**Computed minimum direct gap and ionisation energy of films that contain oxygen**

The minimum direct gap and ionisation energy shown here for 6 films that contain oxygen come from MS2 calculations run in GPAW 26.7.0. r2SCAN was used beforehand to relax the crystal structures.

```
crystal        crystal structure   film  minimum direct gap (eV)  ionisation energy (eV)
PbSO3(010)                P2_1/m  8.0 Å                    2.771                    6.13
Rb2CO3(10-11)           P6_3/mcm  6.1 Å                    2.609                    3.21
SiGeO4(100)                 P2_1  4.3 Å                    4.851                    8.54
HfO2(100)               P4_2/nmc  8.8 Å                    3.526                    5.17
SiO2(0001)                P3_221  9.1 Å                    4.317                    8.51
Li2O(111)           antifluorite  7.9 Å                    3.122                    3.99
```

With 8.54 eV, SiGeO4(100) has the highest ionisation energy listed, while Rb2CO3(10-11) has the lowest at 3.21 eV. Where the ionisation energy is higher, the minimum direct gap tends to be larger too. PbSO3(010) and HfO2(100) go against this tendency. The ionisation energy of PbSO3(010) is higher (6.13 eV against 5.17 eV), but its minimum direct gap is smaller (2.771 eV against 3.526 eV).